This table collects the change in volume per atom and distance to the site's neighbours of 10 point defects in crystals that contain lithium. Each value was calculated in SIESTA 5.4.2 with optB88-vdW.

```
crystal	crystal structure	defect	change in volume (%)	mean distance to neighbours (Å)
Li2MnCoP2	P-4m2	Zn-doped, cell of 48 atoms	0.7	2.4165
RbLiS	P4/nmm	Sb-doped, cell of 24 atoms	5.4	2.8546
Li2ZnCl4	spinel	S-doped, cell of 28 atoms	0.4	2.5264
Li2AgP	P6_3/mmc	6.25% Cd	1.3	2.9444
Li3Zn	Fm-3m	Bi-doped, cell of 32 atoms	2.4	2.8523
NaLiCu2Se2	P4mm	25% Br	14.0	3.1959
LiH2N	I-4	Cd-doped, cell of 32 atoms	13.8	2.3555
LiCoO2	P4/mmm	12.5% F	2.2	2.0638
Ba2LiInO4	P4/mmm	25% La	0.1	2.7891
LiIn2Cu3	P-3m1	16.7% Ag	3.5	2.7859
```

Within this set, the distance to the site's neighbours does not follow the change in volume per atom in any clear way.